Reading a table of band gaps for crystals that contain gallium

We calculated the band gaps of 14 crystals that contain gallium with RPBE, running the calculations in Quantum ESPRESSO 7.5. The table gathers the results. The geometry of each crystal comes from an earlier relaxation with PBE, a separate method. One column needs no calculation at all: the mean atomic mass comes straight from the formula.

<table>
<tr><th>crystal</th><th>band gap (eV)</th><th>mean atomic mass (u)</th></tr>
<tr><td>Sc3GaO6 (R-3)</td><td>4.209</td><td>30.06</td></tr>
<tr><td>AlGaO3 (R32)</td><td>3.898</td><td>28.94</td></tr>
<tr><td>LaLuGa2O6 (P4/mmm)</td><td>3.232</td><td>54.93</td></tr>
<tr><td>YAlGaN3 (Cc)</td><td>2.556</td><td>37.94</td></tr>
<tr><td>Lu2GaInO6 (P-6m2)</td><td>2.281</td><td>63.05</td></tr>
<tr><td>AlGa2P3 (P3m1)</td><td>1.754</td><td>43.23</td></tr>
<tr><td>Na2AlGaO4 (P-3m1)</td><td>1.476</td><td>25.84</td></tr>
<tr><td>GaInBi2O6 (P-6m2)</td><td>1.475</td><td>69.85</td></tr>
<tr><td>InGaZnO4 (R3m)</td><td>1.280</td><td>44.85</td></tr>
<tr><td>Al2Ga5As5P2 (R3m)</td><td>0.780</td><td>59.94</td></tr>
<tr><td>AlGaSbAs (P3m1)</td><td>0.200</td><td>73.35</td></tr>
<tr><td>AlGa2Sb3 (P3m1)</td><td>0.161</td><td>88.62</td></tr>
<tr><td>SrGaNi2Si (I4mm)</td><td>0.000</td><td>60.56</td></tr>
<tr><td>Ga2In2Bi3As (R3m)</td><td>0.000</td><td>133.87</td></tr>
</table>

In this table, mean atomic mass and band gap tend to pull against each other, with a higher mean atomic mass in most cases pairing with a smaller band gap. The trend breaks for LaLuGa2O6 and Na2AlGaO4: LaLuGa2O6 has a higher mean atomic mass (54.93 u, against 25.84 u for Na2AlGaO4), but the band gap of LaLuGa2O6 is larger, at 3.232 eV against 1.476 eV. We can also point to Lu2GaInO6 and InGaZnO4 as an exception. The values of mean atomic mass are 63.05 u and 44.85 u, so Lu2GaInO6 has the higher mean atomic mass. Its band gap, though, is larger than that of InGaZnO4, with 2.281 eV against 1.280 eV. A mean band gap of 2.550 eV for the 7 crystals that contain oxygen stands against 0.779 eV for all the others.